Minimum optical phonon frequency and Young's modulus for a set of crystals of three elements

The table lists minimum optical phonon frequency and Young's modulus for 12 crystals of three elements. All values were calculated with MACE-MPA-0 in MACE.

<table>
<tr><th>crystal</th><th>structure</th><th>min. optical phonon at Γ (cm⁻¹)</th><th>Young's modulus (GPa)</th></tr>
<tr><td>Rb2Pd3Te4</td><td>Fddd</td><td>15.8</td><td>15.8</td></tr>
<tr><td>Cd4HgTe5</td><td>Imm2</td><td>24.5</td><td>32.9</td></tr>
<tr><td>MgHgO2</td><td>Amm2</td><td>42.3</td><td>86.7</td></tr>
<tr><td>Er2ZnSi</td><td>P4/mmm</td><td>57.4</td><td>41.3</td></tr>
<tr><td>NbNi4P2</td><td>P4_2/mnm</td><td>65.5</td><td>205.4</td></tr>
<tr><td>V3Mn3Sn2</td><td>Pm</td><td>68.3</td><td>127.9</td></tr>
<tr><td>V6AuSi</td><td>Pm-3</td><td>101.2</td><td>165.4</td></tr>
<tr><td>TaW2N3</td><td>Cm</td><td>112.6</td><td>418.9</td></tr>
<tr><td>TaAlO4</td><td>Cmmm</td><td>125.0</td><td>282.0</td></tr>
<tr><td>LiTaO3</td><td>R3c</td><td>132.0</td><td>202.3</td></tr>
<tr><td>HfCoBi</td><td>half-Heusler</td><td>138.4</td><td>170.7</td></tr>
<tr><td>V3Mn3Si2</td><td>Pm</td><td>152.1</td><td>234.5</td></tr>
</table>

The minimum optical phonon frequency ranges from 15.8 cm⁻¹ for Rb2Pd3Te4 to 152.1 cm⁻¹ for V3Mn3Si2. A higher minimum optical phonon frequency mostly goes with a higher Young's modulus here.

Against this trend, the Young's modulus of HfCoBi (170.7 GPa) is lower than that of TaW2N3 (418.9 GPa), even though the minimum optical phonon frequency of HfCoBi (138.4 cm⁻¹) is higher than that of TaW2N3 (112.6 cm⁻¹). A further exception is found for V6AuSi and NbNi4P2: V6AuSi has the higher minimum optical phonon frequency (101.2 cm⁻¹ against 65.5 cm⁻¹), yet its Young's modulus is lower than that of NbNi4P2 (165.4 GPa against 205.4 GPa). The mean minimum optical phonon frequency is 123.2 cm⁻¹ for the 3 crystals that contain tantalum and 73.9 cm⁻¹ for all others.